For 11 crystals that contain gallium, the volume per atom and effective hole mass are given in the following table. The values were obtained from calculations with PBE in VASP.

```
crystal,volume per atom (Å³),hole mass (mₑ)
ScAlGa2N4 (Cmm2),9.960,0.4
ScGa2BN4 (Pm),10.738,0.5
ScGaO3 (R-3),11.022,1.6
AlGa3In2N6 (Pm),12.966,0.3
NbGaPb2O6 (P4/mmm),12.996,0.5
GaInN2 (Pmn2_1),13.790,0.1
GaBP2 (P-4m2),15.905,0.2
Al2Ga2InAs2P3 (Cm),22.951,0.2
AlGaIn2P4 (P3m1),23.566,0.2
Al3Ga4As7 (R3m),23.662,0.1
Al2GaInSb4 (I-42m),31.571,0.1
```

The smallest volume per atom in this set, 9.960 Å³, belongs to ScAlGa2N4, and the largest volume per atom, 31.571 Å³, belongs to Al2GaInSb4. In general, the effective hole mass tends to be smaller where the volume per atom is larger. This is a tendency, not a strict rule. An exception to this tendency is formed by AlGaIn2P4 and GaInN2. The volume per atom of AlGaIn2P4 is larger (23.566 Å³ against 13.790 Å³), yet its effective hole mass (0.2 mₑ) is larger than that of GaInN2 (0.1 mₑ). If only the 3 crystals that contain scandium are considered, a mean volume per atom of 10.573 Å³ is obtained, compared with 19.676 Å³ for the remaining crystals.